Change in volume per atom and distance to the site's neighbours of point defects in crystals that contain lead

The table lists 17 point defects in crystals that contain lead. For each, it gives the change in volume per atom and distance to the site's neighbours. All values were calculated with PET-OMat-S in UPET.

```
crystal,crystal structure,defect,change in volume (%),mean distance to neighbours (Å)
MoPbO4,I4_1/a,"Nb-doped, cell of 24 atoms",-0.622,1.8894
Ag2PbO2,C2/c,12.5% Mg,0.296,1.9133
TiNbPb2O6,P4/mmm,8.33% N,3.286,1.9743
PbO2,P4_2/mnm,"Al-doped, cell of 24 atoms",-5.001,1.9812
SiPbC2,P-4m2,"In-doped, cell of 32 atoms",-0.640,2.2274
CaNi4Si2Pb,P-6m2,"Cu-doped, cell of 32 atoms",0.512,2.4952
CaHf2PbO6,Imm2,"Sr-doped, cell of 40 atoms",0.775,2.5775
Li4PbSe2I2,P4/mmm,25% S,-8.048,2.6029
BaTaAlPbO6,F-43m,"Cl-doped, cell of 30 atoms",8.468,2.6274
SnPb4S5,R-3m,25% Ga,-6.311,2.7811
MgPbSe2,R-3m,"Sb-doped, cell of 28 atoms",1.741,2.9023
SnPb2S3,P-3m1,"Bi-doped, cell of 24 atoms",0.506,2.9195
Pb3TeSe2,P-3m1,"16.7% Ga, −1.5% biaxial strain in the (0001) plane",-3.208,2.9532
SnPbSeS,R3m,"Ga-doped, cell of 28 atoms",-1.114,2.9857
Pb2SeS,P4/nmm,25% P,-0.950,2.9935
Mg4PbAs2P2,P4/mmm,"Si-doped, cell of 36 atoms",-0.127,3.1132
Ba5Al5Pb,P-6m2,"La-doped, cell of 33 atoms",-1.771,3.4004
```

Cl-doped BaTaAlPbO6 has the largest change in volume per atom in the table, at 8.468 %. Li4PbSe2I2 with 25% S has the smallest, at −8.048 %. The distance to the site's neighbours and the change in volume per atom show no clear relation in this table. A similar distance to the site's neighbours does not mean a similar change in volume per atom. Li4PbSe2I2 with 25% S has 2.6029 Å and Cl-doped BaTaAlPbO6 has 2.6274 Å. Yet their change in volume per atom values are −8.048 % and 8.468 %.